## Crystals of space group R3m: calculated minimum direct gap and effective electron mass

We calculated the minimum direct gap and effective electron mass of 11 crystals of space group R3m with rSCAN in VASP 6.6.1, and the table collects the results.

| crystal | minimum direct gap (eV) | electron mass (mₑ) |
|---|---|---|
| BaSrTi2O6 | 2.4 | 0.791 |
| HfTiPb2O6 | 3.1 | 1.342 |
| Tl3AsO3 | 2.2 | 0.628 |
| YAlO3 | 3.0 | 0.714 |
| TiSiC2 | 1.6 | 0.734 |
| Cd5Se4S | 1.0 | 0.099 |
| MgSiN2 | 2.1 | 0.290 |
| Tl3AsSe3 | 1.0 | 0.343 |
| Al3InAs4 | 1.5 | 0.319 |
| Tl3AsS3 | 1.4 | 0.430 |
| Al2GaInSb4 | 0.4 | 0.050 |

Among these crystals, Al2GaInSb4 has the smallest minimum direct gap, 0.4 eV, while that of HfTiPb2O6 is largest, 3.1 eV. A larger effective electron mass tends to go with a larger minimum direct gap in this table. For Tl3AsS3 and MgSiN2, the effective electron mass is 0.430 mₑ and 0.290 mₑ, and the minimum direct gap is 1.4 eV and 2.1 eV. Here the crystal with the larger effective electron mass has the smaller minimum direct gap, against the tendency. Replacing one element by the next one down its group lowers the minimum direct gap each time: Tl3AsO3 2.2 eV, Tl3AsS3 1.4 eV, Tl3AsSe3 1.0 eV.